Calculated values of band gap, transverse speed of sound, elastic constant C12 and elastic constant C33 for crystals that contain nitrogen

For 17 crystals that contain nitrogen, I calculated the band gap, transverse speed of sound, elastic constant C12 and elastic constant C33 with PBEsol as implemented in CP2K 2026.2. The results are collected in the following table. Band gaps calculated with PBEsol are usually smaller than measured ones.

| crystal | band gap (eV) | transverse speed of sound (km/s) | C12 (GPa) | C33 (GPa) |
|---|---|---|---|---|
| RbN3 (R-3m) | 4.1 | 1.33 | 9 | 36.25 |
| KN3 (R-3m) | 4.3 | 1.68 | 10 | 46.97 |
| In2AsN (P-4m2) | 0.0 | 2.02 | 63 | 102.51 |
| YInN2 (P3m1) | 0.5 | 2.45 | 107 | 103.84 |
| CdGeSbN (P3m1) | 0.0 | 1.86 | 48 | 121.71 |
| Sn2SN (P4/mmm) | 0.0 | 2.24 | 74 | 132.39 |
| AgPN2 (I-42d) | 1.9 | 3.61 | 130 | 267.97 |
| Al2InN3 (P3m1) | 1.1 | 4.17 | 102 | 369.04 |
| ScAlN2 (P4/mmm) | 0.6 | 6.53 | 58 | 398.82 |
| ZnGeN2 (R-3m) | 0.5 | 3.53 | 113 | 400.75 |
| BaTaNO2 (P4/mmm) | 0.3 | 3.93 | 110 | 437.13 |
| CaTaNO2 (P4/mmm) | 0.5 | 4.24 | 84 | 449.71 |
| HfN (NiAs type) | 0.0 | 3.58 | 151 | 588.56 |
| RuWN2 (P3m1) | 0.0 | 2.74 | 164 | 614.81 |
| HfWN2 (P-6) | 0.0 | 3.53 | 211 | 659.03 |
| TaNbN2 (P-6m2) | 0.0 | 4.26 | 230 | 660.65 |
| TaN (P-62m) | 0.0 | 3.71 | 217 | 709.64 |

In this set, the elastic constant C12 is highest for TaNbN2 and lowest for RbN3. There is a general tendency for the elastic constant C12 to be higher when the elastic constant C33 is higher. For ScAlN2 and YInN2, the trend is reversed: ScAlN2 has the higher elastic constant C33 of the two (398.82 GPa and 103.84 GPa), but the elastic constant C12 of ScAlN2 (58 GPa) is lower than that of YInN2 (107 GPa). The 4 crystals that contain tantalum have a mean elastic constant C12 of 160 GPa, compared with 95 GPa for the others.